Mean nearest-neighbour distance and surface energy for a set of films with (110) faces

Shown below are 8 films with (110) faces with their mean nearest-neighbour distance and surface energy. All values were calculated with PET-OMat-S using UPET.

| crystal | crystal structure | film | mean nearest-neighbour distance (Å) | surface energy (J/m²) |
|---|---|---|---|---|
| AlSb(110) | zinc blende | 4.4 Å | 2.640 | 0.5 |
| CoNiPd2(110) | Pmmm | 8.5 Å | 2.514 | 1.5 |
| MnFeNi2(110) | Pmmm | 6.3 Å | 2.450 | 2.0 |
| ZnSe(110) | zinc blende | 11.9 Å | 2.444 | 0.3 |
| Fe(110) | bcc | 4.0 Å | 2.435 | 2.6 |
| MnCo2Si(110) | Heusler | 7.9 Å | 2.382 | 2.1 |
| NbN(110) | I4_1md | 5.1 Å | 2.156 | 2.5 |
| AlN(110) | zinc blende | 18.6 Å | 1.881 | 2.3 |

Among these crystals, the surface energy is highest for Fe(110) and lowest for ZnSe(110), at 2.6 J/m² and 0.3 J/m² respectively. As a rule, a larger mean nearest-neighbour distance goes with a lower surface energy, though the pattern is not strict. The trend does not hold everywhere. Compared with ZnSe(110), CoNiPd2(110) has a larger mean nearest-neighbour distance (2.514 Å against 2.444 Å), but its surface energy is higher (1.5 J/m² against 0.3 J/m²).